Computed density, density of states near the Fermi level and volume per atom of crystals that contain hafnium

For 16 crystals that contain hafnium, the density, density of states near the Fermi level and volume per atom given here were computed at the PBEsol level using SIESTA. The mean atomic mass is not a calculated result but follows directly from the chemical formula.

| crystal | structure | mean atomic mass (u) | density (g/cm³) | DOS within 0.2 eV of the Fermi level (states/eV per atom) | volume per atom (Å³) |
|---|---|---|---|---|---|
| HfSnS4 | Cmmm | 70.91 | 5.2 | 0.107 | 22.663 |
| HfSnS4 | R-3m | 70.91 | 5.5 | 0.513 | 21.403 |
| Ca3Hf3Si2C2 | P-4m2 | 73.59 | 6.4 | 0.470 | 18.977 |
| Hf6AlBSb | P-6 | 136.72 | 12.0 | 0.467 | 18.934 |
| HfMo2 | cubic Laves | 123.46 | 11.6 | 0.521 | 17.610 |
| HfS | WC type | 105.28 | 10.5 | 0.077 | 16.691 |
| Hf2GaC | R-3m | 109.68 | 11.5 | 0.271 | 15.888 |
| Zr2HfTiN2 | Amm2 | 72.80 | 8.2 | 0.504 | 14.719 |
| Zr4HfC2O3 | R-3m | 61.54 | 8.3 | 0.381 | 12.244 |
| Hf2TiC3 | I4/mmm | 73.48 | 10.5 | 0.138 | 11.595 |
| ZrHf2TiN4 | C2/m | 69.01 | 10.3 | 0.353 | 11.089 |
| Hf3TiN4 | R-3m | 79.92 | 12.1 | 0.308 | 10.960 |
| HfNbN2 | Pmmn | 74.85 | 11.3 | 0.300 | 10.955 |
| HfTiNb2N4 | P2/m | 58.52 | 9.3 | 0.400 | 10.493 |
| HfNbMo2N4 | P2/m | 64.92 | 10.3 | 0.406 | 10.489 |
| Hf2Ti3N5 | C2/m | 57.06 | 9.2 | 0.394 | 10.300 |

The densities of states near the Fermi level range from 0.077 states/eV per atom for HfS to 0.521 states/eV per atom for HfMo2. No clear relation between the density and the density of states near the Fermi level is apparent in this table.